Using Quantum ESPRESSO 7.5 with LDA, I calculated the volume per atom and formation energy of 9 crystals of two elements, as listed below. LDA usually gives volumes slightly smaller than measured, and so densities slightly too high.

| crystal | volume per atom (Å³) | formation energy (eV/atom) |
|---|---|---|
| Al2Mo (P4/mmm) | 18.308 | −0.040 |
| BAs (P6_3/mmc) | 17.619 | 0.448 |
| HfCo2 (cubic Laves) | 12.492 | −0.438 |
| CuSi (CsCl type) | 12.703 | 0.285 |
| NbMo3 (Fm-3m) | 15.529 | −0.091 |
| Ge3N4 (Fd-3m) | 9.748 | −0.330 |
| GaN (NiAs type) | 9.378 | −0.208 |
| Nb3Mo (Fm-3m) | 16.512 | −0.065 |
| IrW (P4/nmm) | 14.666 | −0.101 |

Crystals with a higher formation energy mostly had a larger volume per atom as well. One exception was CuSi: its formation energy was higher than that of NbMo3 (0.285 eV/atom against −0.091 eV/atom), yet its volume per atom was smaller (12.703 Å³ against 15.529 Å³). The comparison of GaN with HfCo2 was one more case that did not follow the trend. The formation energy was higher for GaN, at −0.208 eV/atom compared with −0.438 eV/atom for HfCo2, yet the volume per atom of GaN was smaller, at 9.378 Å³ compared with 12.492 Å³. The lowest formation energy belonged to HfCo2 (−0.438 eV/atom) and the highest formation energy to BAs (0.448 eV/atom).